The table lists the defect formation energy, maximum atomic spin moment and gap between filled and empty levels of 14 chlorine vacancies in crystals that contain chlorine, calculated with PBE in Quantum ESPRESSO.

```
crystal,crystal structure,defect,defect formation energy (eV),max. spin moment of an atom (μB),gap between filled and empty levels (eV)
LaCl3,P6_3/m,"Cl vacancy, cell of 23 atoms",0.41,0.155,0.16
Na2BrCl,R-3m,"Cl vacancy, cell of 27 atoms",4.42,0.018,0.08
K2NaCl3,P-3m1,"Cl vacancy (next to 3 K and 3 Na), −1.2% biaxial strain in the (0001) plane, cell of 23 atoms",4.48,0.018,0.00
KCl,rock salt,"Cl vacancy, cell of 31 atoms",4.49,0.016,0.19
K3Mn2Cl7,I4/mmm,"Cl vacancy (site 3 of 3), cell of 23 atoms",3.16,4.093,0.00
CsK3Cl4,Pm-3m,"Cl vacancy (next to 6 K), cell of 31 atoms",4.43,0.015,0.16
CsMgCl3,P6_3/mmc,"Cl vacancy, cell of 29 atoms",4.28,0.062,0.75
CsRbClF,P4mm,"Cl vacancy, cell of 31 atoms",4.35,0.015,0.09
RbClO3,R3m,"Cl vacancy, cell of 34 atoms",1.31,0.280,1.26
Au2BrCl,I4_1md,"Cl vacancy, −2.4% biaxial strain in the (001) plane, cell of 31 atoms",1.90,0.112,0.07
Cs2CrAgCl6,P-3m1,"Cl vacancy, cell of 29 atoms",2.11,3.307,0.47
BaCl2,Pnma,"Cl vacancy (12-fold site), cell of 23 atoms",0.36,0.040,0.54
Cs2Tl2Cl3F3,R3m,"Cl vacancy, cell of 29 atoms",1.51,0.150,0.11
Mg2PCl,P3m1,"Cl vacancy, cell of 35 atoms",4.08,0.068,0.27
```

A larger maximum atomic spin moment tends to go with a lower defect formation energy, although not in every case. One departure from the trend concerns the Cl vacancy in K3Mn2Cl7 and the Cl vacancy in BaCl2. The maximum atomic spin moment is 4.093 μB for the Cl vacancy in K3Mn2Cl7 and 0.040 μB for the Cl vacancy in BaCl2, while the defect formation energy is 3.16 eV and 0.36 eV respectively, so the defect formation energy of the Cl vacancy in K3Mn2Cl7 is higher. Each defect is neutral, and its energy is calculated for atoms exchanged with the pure elements.